The table lists 15 crystals of space group P-4m2 with their density of states near the Fermi level and volume per atom. Every value comes from my PBE calculations in the unnamed code.

| crystal | DOS within 0.2 eV of the Fermi level (states/eV per atom) | volume per atom (Å³) |
|---|---|---|
| Mn3Zn2Cr3C2 | 0.85 | 11.62 |
| Ni2CuAg3Sn2 | 0.45 | 16.28 |
| Ni3Ag3Sn2 | 0.57 | 15.97 |
| Ge3Sn | 0.07 | 26.93 |
| V3Ga2Ni3N2 | 0.75 | 11.56 |
| AlSbAs2 | 0.34 | 28.53 |
| FeNi3Pd3Pt | 1.07 | 13.43 |
| V3Zn3Ga2N2 | 0.71 | 14.19 |
| TiAl2GaSb4 | 0.56 | 30.61 |
| MnCoPd3Pt3 | 1.14 | 14.84 |
| Mn3FeNi3Pt | 0.77 | 12.66 |
| Hg2PbP2 | 0.47 | 24.10 |
| InAuSb2 | 0.53 | 33.28 |
| LiLa2NiSb4 | 0.42 | 25.15 |
| TiTaO4 | 0.69 | 10.52 |

InAuSb2 comes out on top in volume per atom at 33.28 Å³, while TiTaO4 sits at the bottom with 10.52 Å³. Where the volume per atom is larger, the density of states near the Fermi level is mostly lower. Compare MnCoPd3Pt3 with TiTaO4. The volume per atom of MnCoPd3Pt3 is 14.84 Å³, that of TiTaO4 10.52 Å³, but the density of states near the Fermi level of MnCoPd3Pt3, 1.14 states/eV per atom, is higher than that of TiTaO4, 0.69 states/eV per atom. FeNi3Pd3Pt and V3Ga2Ni3N2 likewise do not fit. Although the volume per atom of FeNi3Pd3Pt is larger (13.43 Å³ versus 11.56 Å³), FeNi3Pd3Pt has a density of states near the Fermi level of 1.07 states/eV per atom, which is higher than the 0.75 states/eV per atom I got for V3Ga2Ni3N2. Split by whether they contain antimony, the crystals give mean volumes per atom of 29.39 Å³ (those 4) and 15.65 Å³ (the rest).